Calculated minimum direct gaps of crystals that contain selenium

The following table holds calculated values. It gives the minimum direct gaps for 12 crystals that contain selenium. The calculations used PBE0@PBE in GPAW. All structures had already been relaxed with PBE. This is a different method from the one used for the values. The mean atomic mass is not a result of the calculations. It follows from the formula of each crystal.

| crystal | mean atomic mass (u) | minimum direct gap (eV) |
|---|---|---|
| Y2SeO2 (P-3m1) | 57.76 | 4.08 |
| Mg4Se3S (Pm-3m) | 45.77 | 3.45 |
| Zn4Se3S (Cm) | 66.31 | 3.00 |
| TaAu3Se3S (R3m) | 130.10 | 2.34 |
| Cd3SeS2 (P3m1) | 80.05 | 2.22 |
| ZnCd5Se5S (Pm) | 87.86 | 2.10 |
| Zn2Pb4Te5Se (Pm) | 139.71 | 2.07 |
| In2Se3 (Cc) | 93.31 | 2.05 |
| Zn3Te2Se (P6_3mc) | 88.39 | 2.05 |
| CdSe (wurtzite) | 95.69 | 2.03 |
| Cd4Te3Se (P3m1) | 113.93 | 1.67 |
| CaHgPbSe3 (P-6) | 114.13 | 1.59 |

Crystals with a larger minimum direct gap mostly have a lower mean atomic mass. TaAu3Se3S and Zn3Te2Se go against this tendency. The minimum direct gap of TaAu3Se3S is larger, at 2.34 eV against 2.05 eV. Yet its mean atomic mass is higher, at 130.10 u against 88.39 u. Zn2Pb4Te5Se and Zn3Te2Se have nearly the same minimum direct gap, 2.07 eV and 2.05 eV. Their mean atomic mass differs clearly, with 139.71 u against 88.39 u. Y2SeO2 has the largest minimum direct gap in the table, at 4.08 eV. CaHgPbSe3 has the smallest, at 1.59 eV. A calculated result does not prove that a crystal can be made. Some of these crystals exist only on paper.